## Properties of crystals that contain sulfur: band gap, effective electron mass and effective hole mass

For each of 8 crystals that contain sulfur, the table records the band gap, effective electron mass and effective hole mass as calculated with r2SCAN+rVV10 in VASP 6.6.1. All structures used here had first been relaxed with rVV10.

| crystal | structure | band gap (eV) | electron mass (mₑ) | hole mass (mₑ) |
|---|---|---|---|---|
| In2SiS3 | P-1 | 1.675 | 0.433 | 0.556 |
| ZrSn3S8 | P-3m1 | 1.200 | 0.559 | 0.747 |
| WS2 | P6_3/mmc | 1.103 | 0.568 | 0.661 |
| Ge6Sn2TeSe6S | Cm | 0.946 | 0.299 | 0.413 |
| Ge4TeSe2S | Pm | 0.827 | 0.347 | 0.434 |
| WMo3S12 | Pm | 0.805 | 2.319 | 1.074 |
| InGeSb3S7 | P3m1 | 0.707 | 0.245 | 0.693 |
| GeBiSb3S7 | P3m1 | 0.604 | 0.225 | 0.383 |

A larger effective electron mass generally goes with a larger effective hole mass in this table, with some exceptions. Compared with InGeSb3S7, In2SiS3 has the larger effective electron mass (0.433 mₑ against 0.245 mₑ) and yet the smaller effective hole mass (0.556 mₑ against 0.693 mₑ).